The calculations used PBE as implemented in Quantum ESPRESSO 7.5. They were carried out for 9 crystals of space group C2/m. The table gives the resulting mean nearest-neighbour distance, effective hole mass and formation energy.

```
crystal,mean nearest-neighbour distance (Å),hole mass (mₑ),formation energy (eV/atom)
InCu7O4,1.907,1.5,-0.410
Sc3In2N5,2.254,0.5,-0.994
Pb6SeS5,2.997,0.1,-0.556
YSc2AlN4,2.206,0.4,-1.527
Y6GaInN8,2.379,0.6,-1.218
Sc2O3,2.013,2.5,-3.434
Cs2CuAgO2,2.274,0.9,-0.876
Si3GeO8,1.787,1.3,-2.329
Mg4ZnSe5,2.723,0.5,-1.059
```

In most pairs of crystals, the one with the larger effective hole mass has the smaller mean nearest-neighbour distance. Y6GaInN8 does not fit this pattern when set beside YSc2AlN4. Its effective hole mass is larger, 0.6 mₑ against 0.4 mₑ. Its mean nearest-neighbour distance is larger, 2.379 Å against 2.206 Å. Sorted by mean nearest-neighbour distance, the table starts with Si3GeO8 at 1.787 Å. It ends with Pb6SeS5 at 2.997 Å. These calculations do not show whether every crystal here can be made. Some of them exist only on paper.